Below are the density of states near the Fermi level and mean nearest-neighbour distance of 11 crystals that contain phosphorus. They come from rev-vdW-DF2 calculations in VASP 6.6.1.

```
crystal             DOS within 0.2 eV of the Fermi level (states/eV per atom)  mean nearest-neighbour distance (Å)
InBSbP (R3m)                                                             0.34                               2.2477
TaWP2I2 (P-6m2)                                                          0.83                               2.6669
Cr2PI (P3m1)                                                             0.75                               2.3828
RuWP2Cl2 (P-6m2)                                                         0.46                               2.4729
BSbP2 (P-3m1)                                                            0.27                               2.1254
InBPN (Pmm2)                                                             0.36                               1.8893
LiMg2P2 (I4/mmm)                                                         0.40                               2.6935
VWP2I2 (P-6m2)                                                           1.17                               2.5898
Cr2SbP2 (P6_3/mmc)                                                       1.01                               2.3850
Ga2PN (P4/mmm)                                                           0.45                               2.3824
MgSiAsP (R3m)                                                            0.35                               2.3652
```

The largest mean nearest-neighbour distance in the table belongs to LiMg2P2 (2.6935 Å). The smallest mean nearest-neighbour distance belongs to InBPN (1.8893 Å). Crystals with a higher density of states near the Fermi level tend to have a larger mean nearest-neighbour distance. Compare Cr2SbP2 with LiMg2P2. The density of states near the Fermi level of Cr2SbP2 is higher, at 1.01 states/eV per atom against 0.40 states/eV per atom. But its mean nearest-neighbour distance is smaller, at 2.3850 Å against 2.6935 Å. InBPN and InBSbP also break the trend. InBPN has the higher density of states near the Fermi level (0.36 states/eV per atom vs. 0.34 states/eV per atom), yet its mean nearest-neighbour distance is smaller than that of InBSbP (1.8893 Å vs. 2.2477 Å). Whether every crystal here can be made is not settled by these calculations. Some are hypothetical.